### Calculated minimum direct gaps of crystals of four elements

Calculated with BLYP in VASP, the minimum direct gaps of 8 crystals of four elements are summarized in the following table. All calculations were performed on structures relaxed beforehand with PBE. The column of mean atomic masses follows from the composition alone and required no calculation.

| crystal | mean atomic mass (u) | minimum direct gap (eV) |
|---|---|---|
| Y2BiSbO7 (Imma) | 56.41 | 2.85 |
| Ba2NaLiAs2 (P-62m) | 75.74 | 0.79 |
| ZnSnBi2O6 (Cm) | 69.80 | 2.88 |
| GeSnTeS (Cm) | 87.75 | 0.56 |
| TiSnPb2O6 (P4/mmm) | 67.70 | 2.33 |
| GaIn2BiS6 (R3) | 70.07 | 1.44 |
| GaIn2BiSe6 (R3) | 98.22 | 0.93 |
| SrLi2Nb2O7 (I4/mmm) | 33.28 | 1.93 |

Across the table, mean atomic mass and minimum direct gap broadly move in opposite directions. For ZnSnBi2O6 and SrLi2Nb2O7, the trend does not hold: the mean atomic mass is 69.80 u for ZnSnBi2O6 and 33.28 u for SrLi2Nb2O7, whereas the minimum direct gap is 2.88 eV and 1.93 eV, respectively, so the minimum direct gap of ZnSnBi2O6 is larger.

It should be kept in mind that calculations of this kind say nothing about whether all of these crystals can be made. Several exist only on paper.